## Crystals that contain rhenium: mean nearest-neighbour distance, density of states near the Fermi level, density and formation energy

Listed below are 13 crystals that contain rhenium together with their mean nearest-neighbour distance, density of states near the Fermi level, density and formation energy. These values were obtained from calculations with PBE+D3(BJ) performed in the unnamed plane-wave code.

\begin{tabular}{lrrrrr}
\hline
crystal & structure & mean nearest-neighbour distance (Å) & DOS within 0.2 eV of the Fermi level (states/eV per atom) & density (g/cm³) & formation energy (eV/atom) \\
\hline
TaReTe2S2 & P-6m2 & 2.60 & 1.04 & 9.02 & -0.283 \\
TiReTe2S2 & P-6m2 & 2.58 & 0.91 & 7.25 & -0.414 \\
VReSe2S2 & P3m1 & 2.40 & 0.90 & 7.26 & -0.575 \\
ReTeSe & P-6m2 & 2.61 & 0.85 & 10.08 & 0.075 \\
Re2TeSe3 & P3m1 & 2.55 & 0.80 & 9.98 & -0.012 \\
VReTe2S2 & P-6m2 & 2.53 & 0.67 & 7.52 & -0.300 \\
TaReTeS3 & P3m1 & 2.48 & 0.62 & 8.66 & -0.679 \\
ReWS4 & P-6m2 & 2.40 & 0.58 & 8.04 & -0.670 \\
ReMoTe2S2 & P3m1 & 2.51 & 0.43 & 8.32 & -0.350 \\
ReMoSe4 & Cm & 2.51 & 0.41 & 8.46 & -0.408 \\
ReWSe4 & Cm & 2.51 & 0.38 & 9.64 & -0.339 \\
ReSnS4 & P-6m2 & 2.49 & 0.38 & 6.10 & -0.275 \\
ReWTeS3 & P3m1 & 2.46 & 0.35 & 8.83 & -0.529 \\
\hline
\end{tabular}

The formation energy ranged from -0.679 eV/atom for TaReTeS3 to 0.075 eV/atom for ReTeSe. Crystals with a higher formation energy generally also had a larger mean nearest-neighbour distance. An exception to this tendency was ReSnS4: its formation energy was higher than that of TiReTe2S2 (-0.275 eV/atom against -0.414 eV/atom), yet its mean nearest-neighbour distance was smaller (2.49 Å against 2.58 Å).